**Outward shift of the neighbours and maximum shift of a host atom of point defects in crystals that contain selenium**

Each row is one of 12 point defects in crystals that contain selenium. The columns give outward shift of the neighbours and maximum shift of a host atom. Every value was calculated with SevenNet-l3i5+D3(BJ), using SevenNet 0.13.0.

```
crystal,crystal structure,defect,mean outward shift of neighbours (Å),max. shift of a host atom (Å)
BiSbTe2Se,P1,"Bi-on-Se antisite (3-fold site), cell of 30 atoms",0.003,0.17
ZrHf3Se3S5,Cm,"Se-on-S antisite (site 2 of 5), cell of 24 atoms",0.034,0.04
Al4Se3S,P3m1,"Al vacancy (site 3 of 4), cell of 31 atoms",-0.688,1.17
Zr2Hf2Se7S,Pm,"Hf vacancy (next to 1 S and 5 Se), cell of 23 atoms",0.082,0.95
W2Se3S,Pmn2_1,"S-on-W antisite (next to 6 Se), cell of 24 atoms",0.037,0.43
Hf4TiSe10,P-3m1,"Ti vacancy, cell of 59 atoms",0.016,0.95
ZrHfSe3S,P3m1,"Zr vacancy, cell of 23 atoms",0.238,1.19
Se,P3_121,"Se vacancy, −1% biaxial strain in the (0001) plane, cell of 26 atoms",-0.586,0.62
Bi2Te2Se,R-3m,"Bi vacancy, cell of 34 atoms",-0.015,0.12
GeAsSe,–,"As vacancy, sheet, cell of 23 atoms",-0.067,0.73
SnSeS,P3m1,"Sn-on-Se antisite, cell of 27 atoms",0.025,0.20
Zr3Se4S2,P-3m1,"Se-on-S antisite, cell of 36 atoms",0.041,0.05
```

Knowing the outward shift of the neighbours of a crystal here says little about its maximum shift of a host atom. Split the table by whether the crystals contain zirconium. The 4 that do average 0.099 Å in outward shift of the neighbours. The rest average -0.159 Å.